## A table of formation energy, volume per atom, effective hole mass and effective electron mass for crystals of space group Cm that contain sulfur

I calculated the formation energy, volume per atom, effective hole mass and effective electron mass of 14 crystals of space group Cm that contain sulfur with r2SCAN+D3(BJ), using VASP, and the values are collected below.

```
crystal        formation energy (eV/atom)  volume per atom (Å³)  hole mass (mₑ)  electron mass (mₑ)
TiPt2Se4S2                         −0.735                 20.94             0.8                0.97
Mo4TeSe4S3                         −0.787                 20.09             1.0                0.68
W3MoTeS7                           −0.872                 19.06             0.8                0.59
ZrSn3Se7S                          −0.698                 25.91             0.9                0.48
In2SeS                             −0.689                 25.41             0.4                0.29
Ga8Te2Se3S3                        −0.629                 24.92             0.4                0.27
GaSb3Te2Se3S                       −0.268                 27.64             0.6                0.24
Bi5SbS9                            −0.444                 25.86             0.8                0.23
Ga4Se3S                            −0.710                 23.79             0.4                0.22
AlGa2In3Se3S3                      −0.716                 25.32             0.4                0.20
Ga4In2Se3S3                        −0.714                 24.60             0.4                0.19
Ga3InTe2SeS                        −0.491                 28.06             0.4                0.17
Bi3SbSe4S2                         −0.407                 27.54             0.3                0.17
GaIn3Te2SeS                        −0.542                 30.69             0.2                0.13
```

Broadly, the volume per atom rises with the formation energy across the table, though not in every case. One exception is Bi3SbSe4S2: its formation energy is higher than that of GaIn3Te2SeS (−0.407 eV/atom against −0.542 eV/atom), yet its volume per atom is smaller (27.54 Å³ against 30.69 Å³).

Ga8Te2Se3S3 likewise does not follow the tendency when compared with ZrSn3Se7S. Its formation energy is higher (−0.629 eV/atom versus −0.698 eV/atom), but its volume per atom is smaller (24.92 Å³ versus 25.91 Å³). The volume per atom ranges from 19.06 Å³ for W3MoTeS7 to 30.69 Å³ for GaIn3Te2SeS.